### Table of minimum direct gap and lattice parameter a for crystals of space group P4mm that contain oxygen

The table below gives the minimum direct gap and lattice parameter a of 12 crystals of space group P4mm that contain oxygen, calculated with HSE06 in VASP.

```
crystal    minimum direct gap (eV)  a (Å)
Ba2ZrTiO6                      4.0  5.746
Ba2HfTiO6                      4.1  5.725
Ba2TiSnO6                      4.8  5.705
SrTaNO2                        2.7  3.969
KNbO3                          3.9  3.956
BaTiO3                         3.8  3.956
SrNbNO2                        3.5  3.914
NaNbO3                         4.1  3.900
LiNbO3                         4.2  3.885
CaNbNO2                        3.4  3.813
PbTiO3                         4.0  3.810
RbNbO3                         4.1  3.802
```

The values of lattice parameter a span the interval between RbNbO3, with 3.802 Å, and Ba2ZrTiO6, with 5.746 Å. Judged from this table, minimum direct gap and lattice parameter a are not related in any obvious manner. The mean lattice parameter a is 5.283 Å for the 4 crystals that contain barium and 3.881 Å for the remainder. Down the group the lattice parameter a changes direction along the way (LiNbO3 3.885 Å, NaNbO3 3.900 Å, KNbO3 3.956 Å, RbNbO3 3.802 Å).